# Films with (11-20) faces: work function and mean nearest-neighbour distance

For 20 films with (11-20) faces, the table gives the work function and mean nearest-neighbour distance as calculated with PBEsol in Quantum ESPRESSO.

| crystal | crystal structure | film | work function (eV) | mean nearest-neighbour distance (Å) |
|---|---|---|---|---|
| SrAl2(11-20) | P6/mmm | 13.9 Å | 3.77 | 2.90 |
| HfMoN2(11-20) | P-6m2 | 8.8 Å | 4.07 | 2.10 |
| Ti2CO(11-20) | R-3m | 4.5 Å | 3.45 | 2.07 |
| In3NiPd(11-20) | P3m1 | 8.9 Å | 4.42 | 2.64 |
| SnGeSiC(11-20) | P3m1 | 5.6 Å | 4.97 | 2.04 |
| NiGe(11-20) | R-3m | 8.4 Å | 4.65 | 2.39 |
| CoPtSi4(11-20) | R-3m | 7.7 Å | 5.10 | 2.32 |
| Ba2N(11-20) | R-3m | 11.8 Å | 2.17 | 2.53 |
| W3P2C(11-20) | – | 10 Å, C at the surface | 4.48 | 2.28 |
| FeTe(11-20) | NiAs type | 8.0 Å | 4.60 | 2.53 |
| Al5NiCuPt2(11-20) | P3m1 | 4.0 Å | 4.53 | 2.44 |
| Nb2CN(11-20) | P-6m2 | 8.9 Å | 4.03 | 2.14 |
| Pb2SeS(11-20) | R-3m | 10.6 Å | 4.42 | 2.85 |
| Co2PBr(11-20) | P-6m2 | 6.4 Å | 5.00 | 2.19 |
| NaCrSe2(11-20) | R-3m | 7.4 Å | 4.10 | 2.55 |
| TaNbCN(11-20) | R3m | 7.8 Å | 3.96 | 2.09 |
| CuPtSn2(11-20) | P-3m1 | 8.2 Å | 4.64 | 2.63 |
| AlAu2Sn(11-20) | P-6m2 | 6.1 Å | 4.45 | 2.64 |
| PdSe(11-20) | NiAs type | 5.7 Å | 4.95 | 2.51 |
| ZrHf(11-20) | WC type | 7.9 Å | 3.18 | 3.00 |

CoPtSi4(11-20) has the largest work function in the table, 5.10 eV, and Ba2N(11-20) the smallest, 2.17 eV. No clear connection between work function and mean nearest-neighbour distance appears among the crystals listed. For the 4 crystals that contain nitrogen, the work function averages 3.56 eV. The other crystals average 4.42 eV.